Fermi velocity, density, density of states near the Fermi level and band gap across crystals that contain lithium

I ran PBE+D3 calculations in CP2K 2026.2 for 10 crystals that contain lithium. The table gives their Fermi velocity, density, density of states near the Fermi level and band gap. Band gaps calculated with PBE+D3 are usually smaller than measured ones.

| crystal | structure | mean Fermi velocity (×10⁵ m/s) | density (g/cm³) | DOS within 0.2 eV of the Fermi level (states/eV per atom) | band gap (eV) |
|---|---|---|---|---|---|
| LiHg | CsCl type | 11.9 | 9.68 | 0.30 | 0.00 |
| LiPb | CsCl type | 14.8 | 7.91 | 0.33 | 0.00 |
| LiGaAg2 | Heusler | 12.3 | 7.88 | 0.27 | 0.00 |
| Li3Pb | Fm-3m | 9.0 | 5.16 | 0.30 | 0.00 |
| LiCu | R-3m | 8.9 | 4.97 | 0.33 | 0.00 |
| LiIn | R-3m | 9.2 | 4.83 | 0.45 | 0.00 |
| LiZn | R-3m | 10.0 | 4.32 | 0.32 | 0.00 |
| Li3Cd | Fm-3m | 8.1 | 3.17 | 0.43 | 0.00 |
| BaLi2 | P6/mmm | 4.7 | 2.21 | 0.70 | 0.00 |
| Li3Mg | Fm-3m | 7.9 | 0.94 | 0.50 | 0.00 |

Crystals with a higher density mostly have a higher Fermi velocity as well. It is a tendency, not a strict rule. Against this, Li3Pb has a higher density than LiZn (5.16 g/cm³ against 4.32 g/cm³). Its Fermi velocity, 9.0 ×10⁵ m/s, is lower than that of LiZn, 10.0 ×10⁵ m/s. LiHg comes out with the highest density, 9.68 g/cm³. At the other end is Li3Mg, with 0.94 g/cm³.